Calculated density of states near the Fermi level, density and volume per atom of crystals that contain tantalum

Below you will find 15 crystals that contain tantalum, each with its density of states near the Fermi level, density and volume per atom. These numbers were calculated, not measured: the method is PBE, and the program is GPAW 26.7.0.

| crystal | DOS within 0.2 eV of the Fermi level (states/eV per atom) | density (g/cm³) | volume per atom (Å³) |
|---|---|---|---|
| Ta2Te5 (I4/mmm) | 0.7 | 4.7 | 50.157 |
| TaNbSe5 (Pm) | 0.6 | 5.5 | 28.733 |
| Li2TaTe2 (P-4m2) | 0.8 | 6.0 | 25.096 |
| Sr2TaVO6 (P4/mmm) | 0.2 | 6.5 | 12.825 |
| Ta2VSi6 (Fmmm) | 0.3 | 7.5 | 14.262 |
| TaGaGeC (P3m1) | 0.4 | 8.0 | 17.498 |
| ZrTaSi2 (Pmm2) | 0.5 | 8.0 | 16.944 |
| TiTaNbC3 (Imm2) | 0.3 | 9.1 | 10.904 |
| Ta3Al2C5 (C2/m) | 0.2 | 10.2 | 10.717 |
| ZrTaC2 (P4/mmm) | 0.3 | 10.2 | 11.998 |
| TaAlCo2 (P4/mmm) | 0.7 | 10.4 | 12.946 |
| TaMoCN (P3m1) | 0.3 | 11.7 | 10.780 |
| ZrTa4C5 (Immm) | 0.3 | 12.6 | 11.524 |
| TaCu (P4/nmm) | 0.9 | 13.1 | 15.441 |
| Ta2CN (Imm2) | 0.5 | 14.3 | 11.242 |

The volume per atom runs from 10.717 Å³ for Ta3Al2C5 up to 50.157 Å³ for Ta2Te5. As a general tendency, the density of states near the Fermi level is higher where the volume per atom is larger. Ta2VSi6 and Ta2CN go against this. With 14.262 Å³, Ta2VSi6 has the larger volume per atom (for Ta2CN it is 11.242 Å³), but the density of states near the Fermi level of Ta2VSi6, 0.3 states/eV per atom, is lower than that of Ta2CN, 0.5 states/eV per atom. Averaged over the 7 crystals that contain carbon, the volume per atom is 12.095 Å³. Over all the others, it is 22.050 Å³.